**Titanium-doped crystals: distance to the site's neighbours and change in volume per atom**

The table lists the distance to the site's neighbours and change in volume per atom of 9 titanium-doped crystals. All values were calculated with PET-MAD-S 1.6+D3(BJ) in UPET 0.3.1.

| crystal | crystal structure | defect | mean distance to neighbours (Å) | change in volume (%) |
|---|---|---|---|---|
| MgTa2O6 | P4_2/mnm | Ti-doped, cell of 36 atoms | 1.9699 | -0.3 |
| Sc3AlN4 | I4/mmm | Ti-doped, cell of 32 atoms | 2.1473 | -1.0 |
| Li2NbBiO6 | R-3 | Ti-doped, cell of 40 atoms | 1.9555 | -0.3 |
| TaNb3Sb4 | Cm | Ti-doped, cell of 32 atoms | 2.7765 | 0.0 |
| Sc3Zn2InO8 | Cm | Ti-doped, cell of 28 atoms | 1.9004 | -1.4 |
| Y3Al2GaIn2N8 | Cm | Ti-doped, cell of 32 atoms | 2.1635 | -2.9 |
| HfS2 | CdI2 type | Ti-doped, cell of 27 atoms | 2.4511 | -1.8 |
| Y2ScInN4 | R3m | Ti-doped, cell of 32 atoms | 2.1972 | -1.4 |
| NbP2 | C2/m | Ti-doped, cell of 36 atoms | 2.5785 | -0.3 |

At 0.0 %, the change in volume per atom of Ti-doped TaNb3Sb4 is the largest in the set. The change in volume per atom of Ti-doped Y3Al2GaIn2N8 is the smallest, at -2.9 %. The distance to the site's neighbours and the change in volume per atom show no clear relation in this table.

Ti-doped Y3Al2GaIn2N8 and Ti-doped Y2ScInN4 are close in distance to the site's neighbours (2.1635 Å, 2.1972 Å) but not in change in volume per atom (-2.9 %, -1.4 %). The 3 crystals that contain indium have a mean change in volume per atom of -1.9 %. The others have a mean of -0.6 %.